**Results for crystals that contain molybdenum: density and elastic constant C44**

The table lists density and elastic constant C44 for 8 crystals that contain molybdenum, calculated with PBEsol in GPAW.

```
crystal    structure  density (g/cm³)  C44 (GPa)
WMoSi2Ge2       P4mm              9.4     181.98
CoMo       CsCl type              9.9     117.08
Ba2WMoO6       Fm-3m              8.3      85.27
TiTaMo          P3m1             11.0      84.71
Ta2Mo          P-3m1             15.1      83.41
MoAs          I4_1md              8.9      83.40
MoSiC2           R3m              5.4      72.43
NbMo       CsCl type              9.6      66.95
```

The values of density and elastic constant C44 in the table are not related in a clear way. Of all entries, WMoSi2Ge2 has the highest elastic constant C44, 181.98 GPa, and NbMo the lowest, 66.95 GPa.